### Comparison of films that contain zinc by calculated band gap, mean nearest-neighbour distance, surface energy and electron affinity

Calculations with HSE06 in the unnamed plane-wave code were carried out for 11 films that contain zinc. The resulting band gap, mean nearest-neighbour distance, surface energy and electron affinity are summarized in the table.

```
crystal,crystal structure,film,band gap (eV),mean nearest-neighbour distance (Å),surface energy (J/m²),electron affinity (eV)
ZnAlNO(100),Pca2_1,11.0 Å,3.0,1.83,1.626,3.172
ZnSiO3(11-20),R-3,9.5 Å,4.8,1.76,1.174,3.470
Zn2GaNO2(100),Cmc2_1,9.6 Å,2.9,1.91,0.817,3.386
ZnAlPS(11-20),R3m,5.7 Å,1.9,2.29,0.780,4.193
ZnAl4As4Se(11-20),R3m,6.0 Å,1.0,2.42,0.772,4.723
MgZn2P2(11-20),P-3m1,3.9 Å,2.2,2.40,0.697,3.277
ZnTe(11-20),P6_422,9.2 Å,1.3,2.62,0.348,3.874
Mg2Zn3TeSe4(11-20),R3m,8.2 Å,3.0,2.47,0.305,3.370
MgZn2Hg2Te5(100),I-4m2,6.7 Å,1.7,2.70,0.239,3.761
ZnCd4Te4Se(100),I-4m2,9.0 Å,2.1,2.69,0.238,3.675
Zn4CdTeSe4(11-20),R3m,8.2 Å,2.4,2.46,0.224,3.562
```

The largest electron affinity in the table is found for ZnAl4As4Se(11-20) (4.723 eV), and the smallest electron affinity for ZnAlNO(100) (3.172 eV). In most cases, the electron affinity is smaller where the band gap is larger. One deviation is seen for ZnSiO3(11-20) compared with MgZn2P2(11-20): the band gap is larger for ZnSiO3(11-20) (4.8 eV) than for MgZn2P2(11-20) (2.2 eV), whereas the electron affinity of ZnSiO3(11-20) (3.470 eV) is larger than that of MgZn2P2(11-20) (3.277 eV). The 3 crystals that contain aluminium have a mean electron affinity of 4.029 eV, compared with 3.547 eV for the remaining crystals.